Calculations with HSE06@PBE, performed in GPAW 26.7.0, provide the minimum direct gaps of the 8 crystals of space group C2 shown below. Before these calculations, all structures had been relaxed using PBE. Unlike the other columns, the mean atomic mass is derived from the formula rather than from the calculations.

| crystal | minimum direct gap (eV) | mean atomic mass (u) |
|---|---|---|
| GaTlTeSe | 1.0 | 120.17 |
| ZnHg2Te3 | 1.4 | 141.56 |
| In2HgAs2Br2 | 2.0 | 105.70 |
| Al2B3As5 | 2.3 | 46.10 |
| In3B5N8 | 3.4 | 31.91 |
| SnCO4 | 4.1 | 32.45 |
| Na4ZrCO6 | 5.2 | 24.27 |
| Li2TaNbO6 | 5.9 | 38.37 |

In most cases, a crystal with a larger minimum direct gap than another has the lower mean atomic mass of the two. Compared with In3B5N8, Li2TaNbO6 has a larger minimum direct gap (5.9 eV versus 3.4 eV) but a higher mean atomic mass (38.37 u versus 31.91 u), contrary to the general pattern.

Of the crystals listed, Li2TaNbO6 has the largest minimum direct gap, at 5.9 eV, and GaTlTeSe has the smallest, at 1.0 eV. Separating the 3 crystals that contain oxygen from the rest gives mean minimum direct gap values of 5.1 eV and 2.0 eV respectively.